### Films with (010) faces: band gap, ionisation energy and electron affinity

The table lists band gap, ionisation energy and electron affinity for 19 films with (010) faces, calculated with HSE06@PBE in GPAW 26.7.0. All geometries come from a prior relaxation with PBEsol.

| crystal | crystal structure | film | band gap (eV) | ionisation energy (eV) | electron affinity (eV) |
|---|---|---|---|---|---|
| Ga3SbAs2(010) | Cc | 7.1 Å | 1.5 | 5.1 | 3.62 |
| NaLiY2Se4(010) | C2/m | 10.1 Å | 2.5 | 5.2 | 2.74 |
| AlGa4InAs6(010) | Cm | 18.2 Å | 1.4 | 5.3 | 3.92 |
| AlGaSe3(010) | Cm | 3.8 Å | 1.8 | 5.8 | 3.94 |
| Al3As2P(010) | Cc | 11.9 Å | 1.7 | 5.9 | 4.17 |
| BaS2(010) | C2/c | 4.7 Å | 3.1 | 5.9 | 2.79 |
| Bi2O3(010) | P2_1/c | 8.1 Å | 3.5 | 5.9 | 2.43 |
| Al3AsP2(010) | Imm2 | 17.6 Å | 1.6 | 5.9 | 4.30 |
| Al3Ga2As3P2(010) | Cm | 4.0 Å | 2.6 | 6.0 | 3.43 |
| LiLa2TaO6(010) | P2_1/c | 5.8 Å | 4.8 | 6.3 | 1.48 |
| Sn2S3(010) | Pnma | 5.7 Å | 2.4 | 6.4 | 4.01 |
| AlH3(010) | Pnnm | 11.0 Å | 4.0 | 7.0 | 2.99 |
| Nb2O5(010) | Pmmn | 12.9 Å | 3.1 | 7.0 | 3.87 |
| MgZnCdO3(010) | Cm | 10.0 Å | 2.9 | 7.1 | 4.24 |
| NbGaO4(010) | Cmmm | 13.4 Å | 3.8 | 8.4 | 4.58 |
| YTaO4(010) | P2_1/c | 9.9 Å | 5.5 | 8.6 | 3.09 |
| ZnCl2(010) | Pna2_1 | 11.7 Å | 5.2 | 8.7 | 3.49 |
| GeSnO4(010) | P2_1/c | 7.4 Å | 2.5 | 8.7 | 6.20 |
| CaF2(010) | Pnma | 7.1 Å | 8.7 | 9.7 | 1.01 |

A larger band gap tends to go with a higher ionisation energy in this set. LiLa2TaO6(010) and GeSnO4(010) go against this: LiLa2TaO6(010) has the larger band gap (4.8 eV against 2.5 eV), yet its ionisation energy is lower, 6.3 eV against 8.7 eV. The same holds for NaLiY2Se4(010) and Al3AsP2(010). With 2.5 eV, NaLiY2Se4(010) has a larger band gap than Al3AsP2(010) at 1.6 eV, but its ionisation energy of 5.2 eV is lower than the value of 5.9 eV found for Al3AsP2(010). The ionisation energy ranges from 5.1 eV for Ga3SbAs2(010) to 9.7 eV for CaF2(010).